For 14 crystals of three elements we now have Poisson's ratio, Debye temperature, shear modulus and minimum optical phonon frequency, calculated at the SevenNet-0 level in SevenNet 0.13.0. They are all in the table.

| crystal | structure | Poisson's ratio | elastic Debye temperature (K) | shear modulus (GPa) | min. optical phonon at Γ (cm⁻¹) |
|---|---|---|---|---|---|
| BaSnO3 | cubic perovskite | 0.25 | 464.42 | 81 | 115.5 |
| YAlO3 | Imma | 0.29 | 619.65 | 87 | 105.8 |
| NiPdSi | P3m1 | 0.43 | 218.45 | 19 | 95.1 |
| LuTaO4 | Pc | 0.31 | 354.63 | 57 | 89.8 |
| Ti4CrN5 | Immm | 0.33 | 703.10 | 109 | 88.0 |
| FePI | Pmn2_1 | 0.33 | 288.81 | 34 | 84.1 |
| FeNi2Pt | Pmm2 | 0.35 | 290.94 | 50 | 83.3 |
| GaFe2Sb | P2_1 | 0.40 | 247.52 | 28 | 75.1 |
| HfNbIr6 | Fm-3m | 0.40 | 239.98 | 60 | 66.1 |
| TaNb5N6 | P-6m2 | 0.37 | 465.52 | 88 | 63.8 |
| ZrHfN2 | C2 | 0.34 | 446.21 | 96 | 58.2 |
| ScTaO4 | Cmmm | 0.30 | 507.59 | 81 | 44.1 |
| Ba2Br2O | Cmmm | 0.32 | 170.77 | 12 | 25.4 |
| Os2As2O7 | Fd-3m | 0.34 | 468.92 | 84 | −285.7 |

Of all crystals in the table, BaSnO3 has the highest minimum optical phonon frequency (115.5 cm⁻¹) and Os2As2O7 the lowest minimum optical phonon frequency (−285.7 cm⁻¹). Sorting by Poisson's ratio leaves the minimum optical phonon frequency column without any clear trend. Phonon frequencies are listed below. Negative values are how imaginary frequencies are written here, and they mean this form of the structure isn't stable.